**Results for crystals that contain calcium: band gaps**

The table below lists the band gaps I have calculated so far for 12 crystals that contain calcium, using TASK in VASP. I did not relax the structures in this step. They come from an earlier relaxation with HSE06. The mean atomic mass in the table is not a calculated result. It follows directly from the formula of each crystal.

| crystal | structure | mean atomic mass (u) | band gap (eV) |
|---|---|---|---|
| Ca2Pb2BiSbS | I4mm | 122.48 | 1.24 |
| BaCa2PbBiSbS | I4mm | 112.50 | 1.11 |
| Ba2Ca2BiSbS | I4mm | 102.52 | 1.66 |
| CaInAgSe3 | Cm | 83.28 | 1.46 |
| CaMg2Se3 | P-3m1 | 54.27 | 3.81 |
| CaAl4As4Se | R3m | 52.67 | 2.35 |
| Ca2Mg4Se3S3 | P2/c | 42.54 | 3.75 |
| Ca2Mg4Se3S3 | P2/m | 42.54 | 3.94 |
| Ca6SeS5 | P-62m | 39.98 | 3.94 |
| BaCaTi2O6 | Pmm2 | 36.91 | 3.12 |
| CaNbNO2 | P4mm | 35.80 | 2.86 |
| CaMg2S3 | P-3m1 | 30.81 | 4.09 |

On the whole, a lower mean atomic mass is mostly found in the crystals whose band gap is larger. I note an exception in Ca2Mg4Se3S3 (P2/m) compared with CaNbNO2: its band gap is larger (3.94 eV versus 2.86 eV), while its mean atomic mass is higher (42.54 u versus 35.80 u). The same kind of exception appears for CaMg2Se3 and BaCaTi2O6. With 3.81 eV, the band gap of CaMg2Se3 is larger than the 3.12 eV of BaCaTi2O6, yet the mean atomic mass of CaMg2Se3, 54.27 u, is higher than that of BaCaTi2O6, 36.91 u. For the 3 entries that contain antimony, I get a mean band gap of 1.34 eV. The other crystals give a mean of 3.26 eV. CaMg2S3 comes out with the largest band gap in the table, 4.09 eV, while the smallest band gap, 1.11 eV, belongs to BaCa2PbBiSbS.